Distance to the site's neighbours and change in volume per atom for a set of point defects in crystals that contain caesium

The table lists the distance to the site's neighbours and change in volume per atom of 7 point defects in crystals that contain caesium, calculated with CHGNet 0.3.0 in the chgnet package.

| crystal | crystal structure | defect | mean distance to neighbours (Å) | change in volume (%) |
|---|---|---|---|---|
| Cs2GeCl6 | Fm-3m | Sn-doped, cell of 36 atoms | 2.4742 | 1.14 |
| CsK3Br4 | Im-3m | 12.5% Se | 3.5225 | -1.34 |
| Cs2CdPbCl6 | P4/mmm | S-doped, cell of 40 atoms | 2.5973 | -0.52 |
| Cs2TiPCl | P-6m2 | As-doped, cell of 35 atoms | 2.5634 | 0.30 |
| Cs3BrCl2 | P-3m1 | O-doped, cell of 24 atoms | 3.1776 | -4.81 |
| CsKMnH6 | F-43m | Cr-doped, cell of 36 atoms | 1.6305 | 1.15 |
| CsMnI3 | P6_3/mmc | K-doped, cell of 30 atoms | 4.2014 | -1.10 |

The change in volume per atom ranges from -4.81 % for O-doped Cs3BrCl2 to 1.15 % for Cr-doped CsKMnH6. Distance to the site's neighbours and change in volume per atom tend to move in opposite directions, a larger distance to the site's neighbours mostly paired with a smaller change in volume per atom. Exceptions exist. For K-doped CsMnI3, the distance to the site's neighbours is 4.2014 Å and the change in volume per atom -1.10 %, for O-doped Cs3BrCl2 they are 3.1776 Å and -4.81 %, so the distance to the site's neighbours of K-doped CsMnI3 is larger while its change in volume per atom is larger.